Results for crystals of space group P4/mmm that contain carbon: minimum optical phonon frequency and lattice parameter a

For each of 10 crystals of space group P4/mmm that contain carbon, the workflow calculated the minimum optical phonon frequency and lattice parameter a with PBEsol, using VASP. The results are collected in the following table.

| crystal | min. optical phonon at Γ (cm⁻¹) | a (Å) |
|---|---|---|
| HfTiAsC | -148.0 | 3.548 |
| MgInHC | 42.4 | 3.381 |
| ZrHfSiC | 68.8 | 3.533 |
| ZrAlCN | 95.9 | 3.124 |
| Ta2CN | 114.0 | 3.118 |
| TiTa3C4 | 115.0 | 3.121 |
| HfNbC2 | 192.4 | 3.200 |
| ScNbC2 | 221.6 | 3.192 |
| TiMoC2 | 237.5 | 3.049 |
| Ti2CN | 296.9 | 3.004 |

Of the crystals in the table, Ti2CN has the highest minimum optical phonon frequency, at 296.9 cm⁻¹, and HfTiAsC the lowest minimum optical phonon frequency, at -148.0 cm⁻¹. Comparing the columns shows that a lower minimum optical phonon frequency mostly accompanies a larger lattice parameter a, even if the pattern has exceptions. A counterexample appears with ScNbC2 and Ta2CN: with 3.192 Å against 3.118 Å, ScNbC2 has the larger lattice parameter a, and still its minimum optical phonon frequency is higher, at 221.6 cm⁻¹ compared with 114.0 cm⁻¹. The tendency is broken by HfNbC2 and ZrAlCN as well, since HfNbC2 has the larger lattice parameter a (3.200 Å against 3.124 Å) while its minimum optical phonon frequency, 192.4 cm⁻¹, is higher than the 95.9 cm⁻¹ of ZrAlCN. A similar lattice parameter a, 3.548 Å for HfTiAsC and 3.533 Å for ZrHfSiC, does not lead to a similar minimum optical phonon frequency here: the values are -148.0 cm⁻¹ and 68.8 cm⁻¹. For the 3 entries that contain hafnium, the minimum optical phonon frequency averages 37.7 cm⁻¹, compared with 160.5 cm⁻¹ for all other entries. In the phonon table, a negative frequency stands for an imaginary one, which means that the structure is not stable in this form. The calculations say nothing about whether each of these crystals can be made, and a number of them exist only on paper.